The table below lists the density of states near the Fermi level and distance to the site's neighbours of 14 point defects in crystals that contain titanium. I calculated all values with r2SCAN in VASP 6.6.1.

```
crystal     crystal structure                      defect  DOS within 0.4 eV of the Fermi level (states/eV per atom)  mean distance to neighbours (Å)
Hf4TiC2N3                 R3m  Bi-doped, cell of 30 atoms                                                        0.3                           2.4440
HfTiCN                    R3m                      25% Zr                                                        0.3                           2.2573
ZrHfTi2Si8               Amm2  As-doped, cell of 36 atoms                                                        0.3                           2.6766
Ti2NbAl9                 C2/m  Sn-doped, cell of 24 atoms                                                        0.3                           2.8790
Hf3TiN4                  Cmmm                     16.7% W                                                        0.3                           2.2472
ZrTiSi2Ge2                 P2                    16.7% Hf                                                        0.3                           2.8407
Ti2AlC               P6_3/mmc                    12.5% Ge                                                        0.4                           2.9492
Zr4HfTiN6                  Cm                    16.7% Se                                                        0.4                           2.5647
Ti2GeC               P6_3/mmc                    12.5% Al                                                        0.4                           2.9270
HfTi7Si8                   Pm                    12.5% Al                                                        0.4                           2.6419
Ti2PTe2                     –                25% B, sheet                                                        0.4                           2.3525
TiWN2                    P3m1                     6.25% O                                                        0.5                           2.1471
Ti2C                    Fd-3m                       25% S                                                        0.8                           2.3109
Ti3Sb                   Pm-3n                      25% Ga                                                        1.4                           2.8083
```

Of all the crystals here, Ti2AlC with 12.5% Ge has the largest distance to the site's neighbours (2.9492 Å), while TiWN2 with 6.25% O has the smallest (2.1471 Å). If I sort the crystals by density of states near the Fermi level, the distances to the site's neighbours show no clear pattern along the list. Of the crystals in the table, 5 contain nitrogen. Their mean distance to the site's neighbours is 2.3321 Å, while the others average 2.7096 Å.